Each row of the table is one of 9 films with (100) faces. The columns give electron affinity and minimum direct gap, calculated with SCAN and the program VASP. All crystal structures had been optimized with r2SCAN before the calculations.

```
crystal         crystal structure             film  electron affinity (eV)  minimum direct gap (eV)
Al2BAsP2(100)                Imm2            9.2 Å                   4.596                    1.300
Al3Ga2Sb5(100)               Imm2            4.4 Å                   3.775                    1.516
K2HBrO(100)                P2_1/m           12.6 Å                   0.728                    3.997
Ba2SnPbO6(100)               I4/m           11.8 Å                   5.688                    0.583
ZrHfS4(100)                 I-4m2            7.6 Å                   4.921                    1.552
GeSiC2(100)                 P-4m2  7.9 Å, H-capped                   2.455                    2.577
RbKS3(100)                 Cmc2_1           14.7 Å                   3.125                    1.698
Sr2TiSnO6(100)               I4/m           11.2 Å                   3.481                    3.086
Si3Sn(100)                   P2/m  5.7 Å, H-capped                   3.508                    1.522
```

- Of all the crystals, K2HBrO(100) has the largest minimum direct gap, with 3.997 eV. At the other end stands Ba2SnPbO6(100), with 0.583 eV.
- The minimum direct gap and the electron affinity are roughly opposed here. A larger minimum direct gap generally comes with a smaller electron affinity.
- ZrHfS4(100) and Al3Ga2Sb5(100) run against this tendency. Although ZrHfS4(100) has the larger minimum direct gap (1.552 eV, compared with 1.516 eV for Al3Ga2Sb5(100)), its electron affinity of 4.921 eV is larger than the 3.775 eV of Al3Ga2Sb5(100).